Each row is one of 12 sodium-doped crystals that contain oxygen. The columns hold change in volume per atom and maximum atomic spin moment. The values come from PBEsol calculations run in the unnamed plane-wave code.

```
crystal    crystal structure                      defect  change in volume (%)  max. spin moment of an atom (μB)
BiFeO3                   R3c  Na-doped, cell of 40 atoms                  0.72                               3.5
Sr2HfRuO6               I4/m  Na-doped, cell of 30 atoms                 -0.80                               1.2
Ta2O5                   C2/c  Na-doped, cell of 28 atoms                  4.42                               1.1
BaRuO3      cubic perovskite  Na-doped, cell of 35 atoms                 -1.55                               0.7
ZrO2                  P2_1/c  Na-doped, cell of 24 atoms                  2.23                               0.7
HfO2                  P2_1/c  Na-doped, cell of 24 atoms                  2.51                               0.6
SiO2                  P3_221  Na-doped, cell of 27 atoms                  6.90                               0.4
TiO2                I4_1/amd  Na-doped, cell of 54 atoms                  3.10                               0.3
InGaZnO4                 R3m  Na-doped, cell of 49 atoms                  0.17                               0.1
CaO2                    C2/c  Na-doped, cell of 54 atoms                  0.17                               0.1
MgO2                    Pa-3  Na-doped, cell of 48 atoms                  1.61                               0.1
BaTiO3                   R3m  Na-doped, cell of 45 atoms                 -0.96                               0.0
```

In this table, change in volume per atom and maximum atomic spin moment show no clear relation. The change in volume per atom ranges from -1.55 % for Na-doped BaRuO3 to 6.90 % for Na-doped SiO2.